# Table of net spin moment per atom, density of states near the Fermi level and degree of spin polarisation near the Fermi level for crystals that contain nickel

The table listed the net spin moment per atom, density of states near the Fermi level and degree of spin polarisation near the Fermi level of 11 crystals that contain nickel, calculated with r2SCAN in VASP.

| crystal | structure | net moment per atom (μB) | DOS within 0.2 eV of the Fermi level (states/eV per atom) | degree of spin polarisation (%) |
|---|---|---|---|---|
| MnFeNi4Pt2 | Pmmm | 1.3 | 0.4 | 31.6 |
| InNi3 | P6_3/mmc | 0.2 | 0.9 | 61.8 |
| Co3Ni2Pt2 | I4/mmm | 1.1 | 1.0 | 68.2 |
| CoNi3Cu4 | R3m | 0.4 | 0.7 | 56.0 |
| FeNi | Pmma | 1.8 | 0.5 | 52.6 |
| TmNiP | half-Heusler | 0.6 | 2.8 | 95.9 |
| FeNi | WC type | 1.7 | 0.7 | 64.4 |
| InNi3Cu3Sn | Pmm2 | 0.1 | 0.6 | 34.7 |
| Co7Ni | Pmm2 | 1.6 | 0.8 | 69.5 |
| Co3Ni3PtW | P-4m2 | 0.6 | 0.8 | 25.5 |
| CoNi3 | P6_3/mmc | 1.0 | 1.3 | 80.0 |

The crystals with the higher density of states near the Fermi level generally also had the higher degree of spin polarisation near the Fermi level. Not every crystal followed this tendency. Co3Ni3PtW, with a density of states near the Fermi level of 0.8 states/eV per atom, had a higher density of states near the Fermi level than FeNi (Pmma) (0.5 states/eV per atom), yet its degree of spin polarisation near the Fermi level of 25.5 % was lower than the 52.6 % of FeNi (Pmma).